Worked example: volume per atom, density and formation energy of crystals of space group R-3m that contain carbon

Using VASP 6.6.1 at the PBEsol level, we computed the volume per atom, density and formation energy of 11 crystals of space group R-3m that contain carbon. The table collects these results.

<table>
<tr><th>crystal</th><th>volume per atom (Å³)</th><th>density (g/cm³)</th><th>formation energy (eV/atom)</th></tr>
<tr><td>SnCO4</td><td>18.0</td><td>3.0</td><td>-0.9322</td></tr>
<tr><td>CaC2</td><td>16.5</td><td>2.1</td><td>0.1116</td></tr>
<tr><td>ZrC</td><td>16.4</td><td>5.2</td><td>0.2165</td></tr>
<tr><td>In2CN</td><td>13.1</td><td>8.1</td><td>0.8062</td></tr>
<tr><td>Zr5C2N3</td><td>12.2</td><td>7.1</td><td>-1.5743</td></tr>
<tr><td>ZrNbC2</td><td>11.8</td><td>7.3</td><td>-0.8134</td></tr>
<tr><td>Hf4WC5</td><td>11.7</td><td>13.5</td><td>-0.8309</td></tr>
<tr><td>HfTaC2</td><td>11.5</td><td>13.8</td><td>-0.8985</td></tr>
<tr><td>Ti2Fe4GeC</td><td>10.6</td><td>7.9</td><td>-0.0681</td></tr>
<tr><td>V2WMo2C5</td><td>9.6</td><td>9.3</td><td>-0.1378</td></tr>
<tr><td>MgB12C2</td><td>7.7</td><td>2.6</td><td>-0.0310</td></tr>
</table>

In this table the formation energy and the density show no clear relation to each other. The formation energy ranges from -1.5743 eV/atom for Zr5C2N3 to 0.8062 eV/atom for In2CN.